### Volume per atom and density across crystals that contain tantalum

The numbers below are calculated, not measured. They give volume per atom and density for 10 crystals that contain tantalum, from PBE runs in VASP 6.6.1. The mean atomic mass column comes straight from the formula, not from the calculations.

```
crystal              mean atomic mass (u)  volume per atom (Å³)  density (g/cm³)
HfTa3Nb2N6 (Cm)                      82.6                10.984            12.49
ZrTa2W3C6 (Cm)                       89.7                11.126            13.39
Ta3NbC4 (Pmmm)                       85.5                11.239            12.63
TiTa2Co9 (P-3m1)                     78.3                11.801            11.02
Ta4AlC3 (P6_3/mmc)                   98.4                12.938            12.62
Sr2HfTaO6 (C2/m)                     63.1                13.659             7.67
Ta3Si5 (Pmmm)                        85.4                15.467             9.17
TiTaNb5Ru7 (Amm2)                   100.1                15.818            10.50
Rb2ScTa2O8 (P4/mmm)                  54.3                16.757             5.38
TaFePb2Se6 (Fm-3m)                  112.5                25.339             7.37
```

Crystals with a higher density mostly have a smaller volume per atom. It's a tendency, not a rule. HfTa3Nb2N6 and Ta3NbC4 are a counterexample. With 12.63 g/cm³ against 12.49 g/cm³, Ta3NbC4 has the higher density. But its volume per atom is larger: 11.239 Å³, against 10.984 Å³ for HfTa3Nb2N6.

With PBE, volumes tend to be slightly too large. That makes the densities slightly too low.